The table below lists density of states near the Fermi level, lattice parameter a and formation energy for 6 crystals of space group I-4m2 that contain lead, calculated with PBE in SIESTA 5.4.2.

\begin{tabular}{lrrr}
\hline
crystal & DOS within 0.2 eV of the Fermi level (states/eV per atom) & a (Å) & formation energy (eV/atom) \\
\hline
SiPb & 0.501 & 5.64 & 0.5587 \\
GePb & 0.555 & 5.79 & 0.2827 \\
GaPb & 0.614 & 5.79 & 0.1682 \\
SnPb & 0.582 & 6.15 & 0.1051 \\
Au2PdPbO4 & 0.466 & 4.61 & -0.1484 \\
Ag2PdPbO4 & 0.483 & 4.65 & -0.3657 \\
\hline
\end{tabular}

On the whole, the lattice parameter a rises with the density of states near the Fermi level: where the density of states near the Fermi level is higher, the lattice parameter a is mostly larger too. For GaPb and SnPb the order is different: GaPb has the higher density of states near the Fermi level (0.614 states/eV per atom versus 0.582 states/eV per atom), while its lattice parameter a (5.79 Å) is smaller than that of SnPb (6.15 Å). The lattice parameter a is largest for SnPb, with 6.15 Å, and smallest for Au2PdPbO4, with 4.61 Å.